This exercise uses calculated data for 10 point defects in crystals that contain strontium. The table gives distance to the site's neighbours, density of states near the Fermi level and change in volume per atom, obtained with PBE in Quantum ESPRESSO 7.5.

\begin{tabular}{lrrrrr}
\hline
crystal & crystal structure & defect & mean distance to neighbours (Å) & DOS within 0.4 eV of the Fermi level (states/eV per atom) & change in volume (\%) \\
\hline
Sr5Ca3 & I4/mmm & La-doped, cell of 32 atoms & 4.10 & 1.3 & -0.409 \\
Sr2TiRuO6 & P4/mmm & 16.7\% N & 1.91 & 0.3 & -0.034 \\
SrCu2Sb2 & P4/nmm & 25\% Au & 2.87 & 0.3 & 4.117 \\
SrPd2Ge2 & I4/mmm & La-doped, cell of 25 atoms & 3.44 & 0.6 & -0.627 \\
SrIn2 & P6\_3/mmc & K-doped, cell of 24 atoms & 3.67 & 0.2 & 0.707 \\
SrRu2PbO6 & Imm2 & 16.7\% N & 1.80 & 0.4 & -0.314 \\
SrCd & CsCl type & 12.5\% Zr & 3.15 & 0.8 & -5.966 \\
Sr2AsH & P4/mmm & Te-doped, −1\% biaxial strain in the (001) plane, cell of 32 atoms & 3.40 & 0.1 & 0.609 \\
SrPd2AsP & P4mm & 25\% K & 3.36 & 0.4 & 0.079 \\
Sr3Ti2NbO9 & P4/mmm & La-doped, cell of 30 atoms & 2.78 & 0.2 & 0.105 \\
\hline
\end{tabular}

- Of all the crystals, La-doped Sr5Ca3 has the highest density of states near the Fermi level, with 1.3 states/eV per atom. At the other end stands Te-doped Sr2AsH, with 0.1 states/eV per atom.
- A tendency appears when we sort by the change in volume per atom. As the change in volume per atom becomes larger, the density of states near the Fermi level mostly becomes lower.
- An example against the trend is SrCu2Sb2 with 25% Au compared with Te-doped Sr2AsH. With 4.117 % against 0.609 %, SrCu2Sb2 with 25% Au has the larger change in volume per atom. Its density of states near the Fermi level, however, is higher: 0.3 states/eV per atom against 0.1 states/eV per atom.